**Computed Young's modulus, Poisson's ratio, minimum optical phonon frequency and Debye temperature for crystals that contain antimony**

Below are 7 crystals that contain antimony with their Young's modulus, Poisson's ratio, minimum optical phonon frequency and Debye temperature. All values were calculated with MACE-MPA-0 in MACE.

| crystal | structure | Young's modulus (GPa) | Poisson's ratio | min. optical phonon at Γ (cm⁻¹) | elastic Debye temperature (K) |
|---|---|---|---|---|---|
| Ge2BiSb3Te8 | Pm | 26.5 | 0.3868 | 12.67 | 128.1 |
| GaIn4Sb5 | Imm2 | 49.3 | 0.3054 | 36.47 | 190.1 |
| In4SbAs3 | P-43m | 49.4 | 0.3267 | 47.81 | 197.6 |
| TaBe2SbAs4 | Pmm2 | 55.3 | 0.3834 | 49.48 | 222.1 |
| Al2BSb2As | Cm | 73.5 | 0.3213 | 74.95 | 289.0 |
| BaSrSb2O6 | Cm | 97.3 | 0.3530 | 49.30 | 327.3 |
| PaSb2 | P4/nmm | 99.7 | 0.2961 | 54.36 | 220.7 |

If you compare two crystals, the one with the higher minimum optical phonon frequency usually has the higher Young's modulus as well. There are exceptions, such as TaBe2SbAs4 compared with BaSrSb2O6. The minimum optical phonon frequency is higher for TaBe2SbAs4, at 49.48 cm⁻¹ rather than 49.30 cm⁻¹, and yet the Young's modulus is lower, at 55.3 GPa rather than 97.3 GPa. The minimum optical phonon frequency hardly differs between TaBe2SbAs4 (49.48 cm⁻¹) and BaSrSb2O6 (49.30 cm⁻¹), whereas the Young's modulus does: 55.3 GPa for TaBe2SbAs4, 97.3 GPa for BaSrSb2O6.